For 17 crystals of space group Pm-3m, the degrees of spin polarisation near the Fermi level are given in the following table. The values were obtained from calculations with r2SCAN in VASP. The structures were not relaxed in these calculations. They had already been relaxed with PBEsol. Unlike the other values, the mean atomic mass is not a calculated result. It is taken from the formula.

| crystal | mean atomic mass (u) | degree of spin polarisation (%) |
|---|---|---|
| Mn3GaC | 49.3 | 1.39 |
| HfCr3N4 | 48.8 | 3.88 |
| Hf3CrN4 | 80.4 | 11.47 |
| GdRh3B | 95.4 | 14.61 |
| Mn3ZnN | 48.8 | 22.34 |
| Mn3NiN | 47.5 | 22.87 |
| GaFe3P | 53.6 | 24.91 |
| Mn3InC | 58.3 | 26.21 |
| Mn3GeC | 49.9 | 29.96 |
| Li3IrN | 45.4 | 32.87 |
| Mn3GaN | 49.7 | 35.89 |
| GaCo3N | 52.1 | 47.53 |
| Ag3IrN | 106.0 | 52.74 |
| GaFe3B | 49.6 | 53.24 |
| GaFe3N | 50.3 | 58.26 |
| ZnFe3C | 49.0 | 58.56 |
| CeIr3B | 145.5 | 74.35 |

From these values, no clear connection between mean atomic mass and degree of spin polarisation near the Fermi level can be drawn. Of all crystals in the table, CeIr3B has the highest degree of spin polarisation near the Fermi level, 74.35 %, while Mn3GaC has the lowest degree of spin polarisation near the Fermi level, 1.39 %. The 3 crystals that contain iridium have a mean degree of spin polarisation near the Fermi level of 53.32 %. For the others, a mean of 29.37 % is found. HfCr3N4 and ZnFe3C have nearly the same mean atomic mass, 48.8 u and 49.0 u, but clearly different values of degree of spin polarisation near the Fermi level: 3.88 % for HfCr3N4 and 58.56 % for ZnFe3C.